# Films that contain iron: work function, density of states near the Fermi level and net spin moment per atom

Each row gives one of 9 films that contain iron, with the work function, density of states near the Fermi level and net spin moment per atom calculated with PBE in GPAW.

```
crystal         crystal structure                     film  work function (eV)  DOS within 0.2 eV of the Fermi level (states/eV per atom)  net moment per atom (μB)
Fe2Sb3P(010)                    –   13 Å, P at the surface                4.62                                                        0.6                     0.156
Fe3Sb4As2(010)                  –  10 Å, As at the surface                4.77                                                        0.8                     0.497
FeGe(10-10)                P6/mmm                   15.7 Å                4.46                                                        0.8                     0.772
Fe3Sn2Sb4(010)                  –  10 Å, Sn at the surface                4.13                                                        0.9                     0.533
FeNi(11-20)               WC type                    5.0 Å                4.27                                                        1.0                     1.806
FeSe(10-10)             NiAs type                    6.6 Å                5.05                                                        1.0                     1.411
Fe2Au3(001)                     –  10 Å, Fe at the surface                4.20                                                        1.1                     1.258
Fe2Ni(0001)                 P-3m1                   12.3 Å                4.01                                                        1.2                     2.047
Fe3CoNi2(010)                C2/m                    3.6 Å                4.62                                                        1.4                     1.985
```

A larger net spin moment per atom mostly goes with a higher density of states near the Fermi level. FeNi(11-20) has a larger net spin moment per atom than Fe2Au3(001) (1.806 μB against 1.258 μB). Its density of states near the Fermi level, at 1.0 states/eV per atom, is nevertheless lower than the 1.1 states/eV per atom of Fe2Au3(001). Fe2Ni(0001) has the largest net spin moment per atom in the table (2.047 μB). The smallest belongs to Fe2Sb3P(010) (0.156 μB).